### Crystals of space group I-4m2 that contain sulfur compared by transverse speed of sound, Poisson's ratio and minimum direct gap

Here 17 crystals of space group I-4m2 that contain sulfur are set side by side by their transverse speed of sound, Poisson's ratio and minimum direct gap. Every value was computed with PBEsol using VASP 6.6.1.

| crystal | transverse speed of sound (km/s) | Poisson's ratio | minimum direct gap (eV) |
|---|---|---|---|
| MgCd2Te2S | 1.667 | 0.363 | 1.1 |
| ZnCd2Te2S | 1.797 | 0.341 | 0.6 |
| Mg3Te2S | 1.931 | 0.362 | 2.0 |
| Zn2Cd3TeS4 | 1.938 | 0.362 | 0.5 |
| Mg3Hg2S5 | 1.954 | 0.368 | 1.0 |
| BeCd2Te2S | 1.976 | 0.325 | 0.9 |
| Mg2Cd3TeS4 | 1.976 | 0.365 | 1.0 |
| MgScS2I | 2.066 | 0.378 | 2.1 |
| Mg4CdSe3S2 | 2.177 | 0.362 | 2.0 |
| Zn3Te2S | 2.212 | 0.301 | 1.0 |
| Zn5TeSe2S2 | 2.389 | 0.309 | 1.1 |
| Zn3TeS2 | 2.440 | 0.310 | 1.1 |
| Zn3Se2S | 2.446 | 0.311 | 1.4 |
| Mg3Be2Se4S | 2.547 | 0.337 | 2.6 |
| Zn3Be2Se4S | 2.758 | 0.287 | 1.9 |
| Ga2CuPS2 | 3.075 | 0.293 | 0.4 |
| Be4CdSe3S2 | 3.125 | 0.276 | 2.0 |

At one end of the range stands MgScS2I, whose Poisson's ratio of 0.378 is the highest here. At the other end is Be4CdSe3S2, with 0.276. Broadly speaking, a higher transverse speed of sound goes hand in hand with a lower Poisson's ratio in this table. MgScS2I and ZnCd2Te2S go against the tendency: MgScS2I has the higher transverse speed of sound of the two (2.066 km/s against 1.797 km/s), while its Poisson's ratio is higher (0.378 against 0.341). Among the 7 entries that contain magnesium, the mean Poisson's ratio is 0.362, while for the others it is 0.311.